### Calculated change in volume per atom and gap between filled and empty levels for platinum-doped crystals that contain oxygen

Here we look at 8 platinum-doped crystals that contain oxygen. Their change in volume per atom and gap between filled and empty levels were calculated with r2SCAN, using VASP 6.6.1, and are given in the table.

```json
[
  {"crystal": "AlCuO2", "crystal structure": "P6_3/mmc", "defect": "Pt-doped, cell of 32 atoms", "change in volume (%)": 0.615, "gap between filled and empty levels (eV)": 0.00},
  {"crystal": "RhBO3", "crystal structure": "R-3c", "defect": "Pt-doped, cell of 40 atoms", "change in volume (%)": 1.274, "gap between filled and empty levels (eV)": 0.00},
  {"crystal": "TiO2", "crystal structure": "I4_1/amd", "defect": "Pt-doped, cell of 30 atoms", "change in volume (%)": 0.882, "gap between filled and empty levels (eV)": 2.06},
  {"crystal": "Na2SO4", "crystal structure": "Fddd", "defect": "Pt-doped, cell of 28 atoms", "change in volume (%)": 1.016, "gap between filled and empty levels (eV)": 1.69},
  {"crystal": "ZrO2", "crystal structure": "P2_1/c", "defect": "Pt-doped, cell of 24 atoms", "change in volume (%)": -0.282, "gap between filled and empty levels (eV)": 2.51},
  {"crystal": "Ba6Ni5O15", "crystal structure": "R32", "defect": "Pt-doped, cell of 26 atoms", "change in volume (%)": 2.624, "gap between filled and empty levels (eV)": 0.68},
  {"crystal": "CuBiSeO", "crystal structure": "P4/nmm", "defect": "Pt-doped, cell of 32 atoms", "change in volume (%)": 2.725, "gap between filled and empty levels (eV)": 0.00},
  {"crystal": "SrTiO3", "crystal structure": "cubic perovskite", "defect": "Pt-doped, cell of 40 atoms", "change in volume (%)": 0.389, "gap between filled and empty levels (eV)": 2.16}
]
```

When we compare the change in volume per atom with the gap between filled and empty levels, we see that a larger change in volume per atom usually comes with a smaller gap between filled and empty levels. Pt-doped Na2SO4 and Pt-doped AlCuO2 depart from this pattern. The change in volume per atom is larger for Pt-doped Na2SO4 (1.016 %) than for Pt-doped AlCuO2 (0.615 %), yet the gap between filled and empty levels of Pt-doped Na2SO4, at 1.69 eV, is larger than the 0.00 eV found for Pt-doped AlCuO2.